This brief records the band gap and electron affinity calculated for 6 films with (110) faces. All values came from PBE+D4 calculations run in VASP. Before these calculations, the structures were relaxed with PBE.

\begin{tabular}{lrrrr}
\hline
crystal & crystal structure & film & band gap (eV) & electron affinity (eV) \\
\hline
BaSrO2(110) & P4/mmm & 8.2 Å & 1.84 & 1.20 \\
KCl(110) & CsCl type & 10.8 Å & 4.21 & 1.35 \\
KI(110) & CsCl type & 12.3 Å & 3.04 & 2.00 \\
BaSe(110) & rock salt & 18.9 Å & 1.67 & 2.24 \\
GaAs(110) & zinc blende & 16.3 Å & 0.67 & 4.21 \\
AlAs(110) & zinc blende & 16.2 Å & 1.03 & 4.29 \\
\hline
\end{tabular}

Of all entries, KCl(110) gave the largest band gap (4.21 eV) and GaAs(110) the smallest (0.67 eV). Where the band gap was larger, the electron affinity was usually smaller. KCl(110) and BaSrO2(110) went against this tendency. KCl(110) had the larger band gap (4.21 eV against 1.84 eV), yet its electron affinity (1.35 eV) was larger than that of BaSrO2(110) (1.20 eV).